## Computed lattice parameter b and lattice parameter a for crystals of space group C222 that contain oxygen

The table that follows reports the lattice parameter b and lattice parameter a of 9 crystals of space group C222 that contain oxygen, each calculated with PBEsol in CP2K.

| crystal | b (Å) | a (Å) |
|---|---|---|
| Ti2SnO6 | 10.2862 | 5.7415 |
| HfNb3O8 | 9.0289 | 5.7236 |
| Zr3HfO8 | 10.6787 | 5.6518 |
| ZrHf3O8 | 10.5307 | 5.6177 |
| Hf3WO8 | 10.1436 | 5.6162 |
| Hf3SnO8 | 10.6015 | 5.6125 |
| Sc2TaNbO8 | 10.1732 | 5.5466 |
| Hf3TiO8 | 10.2706 | 5.5293 |
| Si2GeO6 | 9.0444 | 5.1537 |

No clear connection between the lattice parameter a and the lattice parameter b emerges from these values.